**Table of change in volume per atom, distance to the site's neighbours, density of states near the Fermi level and substitution energy for zinc-doped crystals**

The table below gives the change in volume per atom, distance to the site's neighbours, density of states near the Fermi level and substitution energy of 21 zinc-doped crystals, calculated with PBE in VASP.

```
crystal	crystal structure	defect	change in volume (%)	mean distance to neighbours (Å)	DOS within 0.4 eV of the Fermi level (states/eV per atom)	substitution energy (eV)
InBi	P4/nmm	Zn-doped, cell of 32 atoms	-1.03	3.24	0.4	0.5
La2Mg17	P6_3/mmc	Zn-doped, cell of 38 atoms	-1.17	3.18	0.5	-0.2
HfTaAlC	P-3m1	Zn-doped, cell of 32 atoms	0.14	3.06	0.3	0.6
Ti	fcc	Zn-doped, cell of 27 atoms	-0.56	2.92	1.6	-0.5
LiAg	R-3m	Zn-doped, cell of 32 atoms	-0.32	2.84	0.3	0.0
Al6Re	Cmcm	Zn-doped, cell of 28 atoms	-0.08	2.81	0.3	0.2
Al2Ir	P4/mmm	Zn-doped, cell of 24 atoms	0.09	2.81	0.3	0.3
CaAl2InAs	P3m1	Zn-doped, cell of 30 atoms	-0.23	2.71	0.4	-0.1
Ga3CoCu	P3m1	Zn-doped, cell of 30 atoms	2.13	2.66	0.3	1.2
CaPt2	cubic Laves	Zn-doped, cell of 24 atoms	-0.11	2.66	0.6	0.3
Ga3Sb2As	P3m1	Zn-doped, cell of 24 atoms	-0.64	2.62	0.1	0.3
Ni2Pd	I4/mmm	Zn-doped, cell of 27 atoms	0.64	2.61	1.4	-0.8
AlNi	CsCl type	Zn-doped, cell of 32 atoms	1.29	2.59	0.4	1.5
SrAl2Si2	P-3m1	Zn-doped, cell of 30 atoms	-0.02	2.57	0.2	0.4
FeCo	R-3m	Zn-doped, cell of 32 atoms	0.23	2.54	1.1	-0.2
MgCu2	cubic Laves	Zn-doped, cell of 24 atoms	0.69	2.50	0.4	-0.2
Al6CoRh	P-6m2	Zn-doped, cell of 32 atoms	-0.03	2.49	0.2	0.2
AlCo	P4/mmm	Zn-doped, −0.5% biaxial strain in the (001) plane, cell of 32 atoms	0.02	2.48	0.4	1.1
CoSi2	fluorite	Zn-doped, cell of 24 atoms	2.59	2.47	0.3	2.4
Co3S4	Fd-3m	Zn-doped, cell of 28 atoms	3.01	2.31	0.6	-0.2
LiNiO2	I4_1/amd	Zn-doped, cell of 32 atoms	2.20	2.05	0.4	1.4
```

As a rule, the crystals with a larger distance to the site's neighbours have a smaller change in volume per atom, though the rule is not strict. The tendency does not hold everywhere. Take Zn-doped HfTaAlC and Zn-doped Ga3Sb2As: Zn-doped HfTaAlC has the larger distance to the site's neighbours, 3.06 Å against 2.62 Å, but its change in volume per atom of 0.14 % is larger than the -0.64 % of Zn-doped Ga3Sb2As.

Zn-doped Ga3CoCu and Zn-doped Al6CoRh likewise do not follow the tendency. With 2.66 Å, Zn-doped Ga3CoCu has the larger distance to the site's neighbours (compared with 2.49 Å for Zn-doped Al6CoRh), but the change in volume per atom of Zn-doped Ga3CoCu is larger, 2.13 % as opposed to -0.03 %. If we sort the table by distance to the site's neighbours, Zn-doped InBi comes out on top with 3.24 Å and Zn-doped LiNiO2 at the bottom with 2.05 Å. The distance to the site's neighbours hardly differs between Zn-doped MgCu2 (2.50 Å) and Zn-doped CoSi2 (2.47 Å). The change in volume per atom, on the other hand, does: 0.69 % against 2.59 %.

We consider only neutral defects, with energies given for exchange of atoms with the pure elements.